We calculated the net spin moment per atom and mean nearest-neighbour distance of 11 films with (10-10) faces with PBEsol. The runs were done in GPAW. The table shows the results.

```
crystal          crystal structure                     film  net moment per atom (μB)  mean nearest-neighbour distance (Å)
MnBi(10-10)              NiAs type                   11.0 Å                       1.7                                2.767
Mn3BiSb2(10-10)                  –  10 Å, Bi at the surface                       1.5                                2.687
CrFeTe2(10-10)               P-3m1                    3.5 Å                       1.4                                2.628
MnZnSe2(10-10)               P-3m1                   13.0 Å                       1.2                                2.609
Co2Cu(10-10)                 P-3m1                   10.7 Å                       1.1                                2.392
FeSe(10-10)              NiAs type                    9.7 Å                       1.0                                2.444
FeGe(10-10)                 P6/mmm                    5.7 Å                       0.9                                2.401
MnNiTe2(10-10)               P-3m1                    6.9 Å                       0.9                                2.586
CrPtTe4(10-10)               P-3m1                   13.7 Å                       0.4                                2.631
Ta4V2C3(10-10)                   –    8 Å, V at the surface                       0.3                                2.098
NbV3C2(10-10)                    –  10 Å, Nb at the surface                       0.0                                2.010
```

The largest value of the mean nearest-neighbour distance is 2.767 Å, for MnBi(10-10). The smallest is 2.010 Å, for NbV3C2(10-10). The mean nearest-neighbour distance and the net spin moment per atom tend to rise together. A larger mean nearest-neighbour distance mostly goes with a larger net spin moment per atom.

CrPtTe4(10-10) is an exception. Its mean nearest-neighbour distance is larger than that of Co2Cu(10-10) (2.631 Å against 2.392 Å). But its net spin moment per atom is smaller: 0.4 μB against 1.1 μB. CrFeTe2(10-10) and CrPtTe4(10-10) are close in mean nearest-neighbour distance (2.628 Å and 2.631 Å). They are far apart in net spin moment per atom (1.4 μB and 0.4 μB).